**Computed density, elastic constant C44 and elastic constant C33 for crystals of three elements**

Below are density, elastic constant C44 and elastic constant C33 of 11 crystals of three elements. The values come from SevenNet-l3i5 calculations run in SevenNet 0.13.0.

```
crystal    structure  density (g/cm³)  C44 (GPa)  C33 (GPa)
Mg3Al2O6         R3m            3.123      54.29      276.3
LaScIn6       P4/mmm            7.159      14.91       68.0
Ti3NbN4       P4/mmm            6.083      92.40      551.1
NbCo6Mo        P-6m2            9.511      53.35      405.4
Al5Cu3Ru2     P4/mmm            6.547      48.53      177.9
HgPbTe2         P3m1            6.489       0.75       43.0
GaCuS2      P6_3/mmc            4.121       4.51      277.5
CdCuO2           R3m            6.033      11.49      157.8
TiSiC2           R3m            3.468      35.52      280.4
CoIr2Si6       P-3m1            7.754      25.41      256.3
RbKBr2        P4/mmm            3.366       2.75       35.9
```

Elastic constant C44 and elastic constant C33 tend to rise together: where elastic constant C44 is higher, elastic constant C33 is usually higher. The tendency does not hold for Al5Cu3Ru2 and GaCuS2. Despite a higher elastic constant C44 (48.53 GPa against 4.51 GPa), Al5Cu3Ru2 has a lower elastic constant C33, 177.9 GPa against 277.5 GPa. The highest elastic constant C44 in the table belongs to Ti3NbN4 (92.40 GPa), the lowest to HgPbTe2 (0.75 GPa).